For 12 crystals of space group P3m1, we calculated the volume per atom and minimum direct gap with r2SCAN in VASP, and the results are collected below. The mean atomic mass was worked out from the formula of each crystal, not from the calculations.

| crystal | volume per atom (Å³) | mean atomic mass (u) | minimum direct gap (eV) |
|---|---|---|---|
| Y3GaN4 | 16.41 | 49.06 | 1.585 |
| Al3Sb2As | 27.26 | 66.56 | 0.827 |
| LaAgSO | 22.08 | 73.71 | 0.314 |
| Si9Ge7 | 21.20 | 47.57 | 0.638 |
| HfSi2C3 | 12.14 | 45.12 | 0.852 |
| ZnSn3S4 | 30.59 | 68.72 | 1.589 |
| LiScS2 | 19.54 | 29.00 | 2.932 |
| CaTiN2 | 12.76 | 28.99 | 2.338 |
| MgZn2Se3 | 23.84 | 65.33 | 2.114 |
| ScCuNF | 14.72 | 35.38 | 1.675 |
| La2YAlO6 | 13.82 | 48.97 | 3.370 |
| MgHgTeSe | 31.43 | 107.87 | 0.287 |

The mean atomic mass and the volume per atom go roughly together in this table, in that a higher mean atomic mass usually comes with a larger volume per atom. Comparing La2YAlO6 and LiScS2 shows an exception. The mean atomic mass is higher for La2YAlO6 (48.97 u) than for LiScS2 (29.00 u). The volume per atom, however, is smaller for La2YAlO6 (13.82 Å³) than for LiScS2 (19.54 Å³). In this set, HfSi2C3 has the smallest volume per atom, at 12.14 Å³, and MgHgTeSe the largest volume per atom, at 31.43 Å³.